Computed band gaps for crystals of space group I-4

For 12 crystals of space group I-4, we calculated the band gaps with PBE, using VASP, and the results are collected in the table below. All structures had previously been relaxed with PBEsol, a different method from the one used for the properties. The mean atomic mass is included for reference and is obtained from the formula alone, not from the calculations.

```
crystal     band gap (eV)  mean atomic mass (u)
TlGe2AsN4             0.0                 60.07
Cu2GePbSe4            0.0                 90.35
Au2GePbSe4            0.2                123.71
Ag2GePbSe4            0.5                101.43
Li2GePbSe4            0.7                 76.20
LiIn2CuTe4            0.7                101.32
LiIn2AgS4             1.3                 59.09
Si4GeC5               1.5                 24.50
SiGe5N8               2.1                 35.95
Li2CdSiSe4            2.5                 58.78
SiC5N8                2.7                 14.30
Zr2HfSnO8             3.8                 50.64
```

Along Cu2GePbSe4 0.0 eV, Ag2GePbSe4 0.5 eV, Au2GePbSe4 0.2 eV, in which only one element changes down its group, the band gap follows no steady trend. There is a broad tendency for the mean atomic mass to be lower in crystals whose band gap is larger. An exception is LiIn2CuTe4: its band gap is larger than that of TlGe2AsN4 (0.7 eV against 0.0 eV), yet its mean atomic mass is higher (101.32 u against 60.07 u). The mean band gap is 0.7 eV among the 7 crystals that contain germanium and 2.2 eV among the rest.